## Formation energy, net spin moment per atom and density in crystals of four elements from calculations

This table lists the formation energy, net spin moment per atom and density of 13 crystals of four elements. The values were calculated with PBE in VASP 6.6.1. The mean atomic mass column was not calculated. It comes from the formula of each crystal.

```json
[
  {"crystal": "MnFePd9Pt (P3m1)", "formation energy (eV/atom)": -0.126, "mean atomic mass (u)": 105.3, "net moment per atom (μB)": 0.85, "density (g/cm³)": 11.6},
  {"crystal": "Ti2MnZnO6 (R3)", "formation energy (eV/atom)": -2.415, "mean atomic mass (u)": 31.2, "net moment per atom (μB)": 0.50, "density (g/cm³)": 4.8},
  {"crystal": "MnFeNi3Pt3 (P-4m2)", "formation energy (eV/atom)": -0.242, "mean atomic mass (u)": 109.0, "net moment per atom (μB)": 1.25, "density (g/cm³)": 13.6},
  {"crystal": "Sr2NbRuO6 (P4/mmm)", "formation energy (eV/atom)": -2.414, "mean atomic mass (u)": 46.5, "net moment per atom (μB)": 0.12, "density (g/cm³)": 6.0},
  {"crystal": "LiFeNiPt (Pmmm)", "formation energy (eV/atom)": -0.195, "mean atomic mass (u)": 79.1, "net moment per atom (μB)": 0.99, "density (g/cm³)": 10.5},
  {"crystal": "Co6SiGeSn (P-6)", "formation energy (eV/atom)": -0.055, "mean atomic mass (u)": 63.7, "net moment per atom (μB)": 0.55, "density (g/cm³)": 8.2},
  {"crystal": "MnGaPtOs (F-43m)", "formation energy (eV/atom)": -0.169, "mean atomic mass (u)": 127.5, "net moment per atom (μB)": 1.00, "density (g/cm³)": 14.8},
  {"crystal": "NaLiTi4O8 (F-43m)", "formation energy (eV/atom)": -2.813, "mean atomic mass (u)": 25.0, "net moment per atom (μB)": 0.02, "density (g/cm³)": 3.7},
  {"crystal": "ZnCd2NiSe4 (Pm)", "formation energy (eV/atom)": -0.428, "mean atomic mass (u)": 83.1, "net moment per atom (μB)": 0.21, "density (g/cm³)": 5.4},
  {"crystal": "TaNbV2O8 (Pm)", "formation energy (eV/atom)": -2.562, "mean atomic mass (u)": 42.0, "net moment per atom (μB)": 0.33, "density (g/cm³)": 6.2},
  {"crystal": "VNi2RuSi8 (P4/mmm)", "formation energy (eV/atom)": -0.245, "mean atomic mass (u)": 41.2, "net moment per atom (μB)": 0.14, "density (g/cm³)": 4.8},
  {"crystal": "TiGaCoNi (P4mm)", "formation energy (eV/atom)": -0.419, "mean atomic mass (u)": 58.8, "net moment per atom (μB)": 0.22, "density (g/cm³)": 7.6},
  {"crystal": "FeNiSi2O6 (R-3)", "formation energy (eV/atom)": -1.644, "mean atomic mass (u)": 26.7, "net moment per atom (μB)": 0.60, "density (g/cm³)": 4.1}
]
```

The columns for net spin moment per atom and density show a trend. The density mostly increases as the net spin moment per atom increases. Comparing FeNiSi2O6 and Sr2NbRuO6 shows an exception. The net spin moment per atom is larger for FeNiSi2O6 (0.60 μB) than for Sr2NbRuO6 (0.12 μB). The density, however, is lower for FeNiSi2O6 (4.1 g/cm³) than for Sr2NbRuO6 (6.0 g/cm³). Ti2MnZnO6 and TiGaCoNi also do not follow the tendency. Of the two, Ti2MnZnO6 has the larger net spin moment per atom, 0.50 μB compared with 0.22 μB. Its density, however, is lower. It is 4.8 g/cm³ for Ti2MnZnO6 and 7.6 g/cm³ for TiGaCoNi.